The band gap and electron affinity shown below were computed for 11 films with (11-20) faces using revPBE+D3(BJ) in CP2K 2026.2. The geometries were taken from an earlier relaxation with PBE.

```
crystal             crystal structure                     film  band gap (eV)  electron affinity (eV)
Cs2RbTlI4(11-20)                    –  11 Å, Tl at the surface           3.57                    1.67
AlH3(11-20)                      R-3c                    4.5 Å           3.09                    3.41
LaGaO3(11-20)                    R-3c                    5.6 Å           2.93                    2.76
Al2GaIn2P5(11-20)                 R3m                    4.0 Å           2.16                    3.71
CdTe(11-20)                  wurtzite                    7.0 Å           1.96                    3.11
ZnCdSe2(11-20)                    R3m                    6.3 Å           1.80                    3.76
Al2AsP(11-20)                     R3m                    7.9 Å           1.35                    4.10
GaIn4Sb3As2(11-20)                R3m                    4.5 Å           1.28                    3.65
InAlN2(11-20)                    P3m1                    6.7 Å           1.20                    4.17
InBP2(11-20)                      R3m                    3.7 Å           1.20                    4.12
InN(11-20)                   wurtzite                    3.6 Å           1.16                    4.24
```

Among these crystals, Cs2RbTlI4(11-20) has the largest band gap, at 3.57 eV, while InN(11-20) has the smallest, at 1.16 eV. The electron affinity and the band gap broadly move in opposite directions: where the electron affinity is larger, the band gap is usually smaller.

Not every pair follows this pattern. Although ZnCdSe2(11-20) has a larger electron affinity than GaIn4Sb3As2(11-20), 3.76 eV versus 3.65 eV, its band gap of 1.80 eV is larger than that of GaIn4Sb3As2(11-20), which is 1.28 eV. Averaged over the 5 crystals that contain indium, the band gap is 1.40 eV, while the remaining crystals average 2.45 eV.